The data set covers 8 crystals of three elements. For each crystal it gives effective electron mass, longitudinal speed of sound and band gap, calculated with r2SCAN using GPAW.

```
crystal                     electron mass (mₑ)  longitudinal speed of sound (km/s)  band gap (eV)
ZnCdTe2 (P-4m2)                          0.102                               3.509            1.4
CsCdBr3 (cubic perovskite)               0.190                               3.199            1.4
ZrCoP (half-Heusler)                     2.539                               6.767            1.5
Ca3SiS (Imma)                            0.693                               5.546            0.9
CsAlS2 (C2/c)                            0.338                               3.106            4.1
CsNa2Sb (Heusler)                        0.306                               2.849            1.1
BaSr3S4 (Pm-3m)                          0.426                               4.989            2.7
HfPtSi (half-Heusler)                    1.019                               4.755            1.4
```

The longitudinal speed of sound ranges from 2.849 km/s for CsNa2Sb to 6.767 km/s for ZrCoP. Crystals with a higher longitudinal speed of sound mostly have a larger effective electron mass as well. ZnCdTe2 and CsAlS2 are one exception to this. The longitudinal speed of sound of ZnCdTe2 is higher (3.509 km/s against 3.106 km/s). Its effective electron mass is smaller (0.102 mₑ against 0.338 mₑ).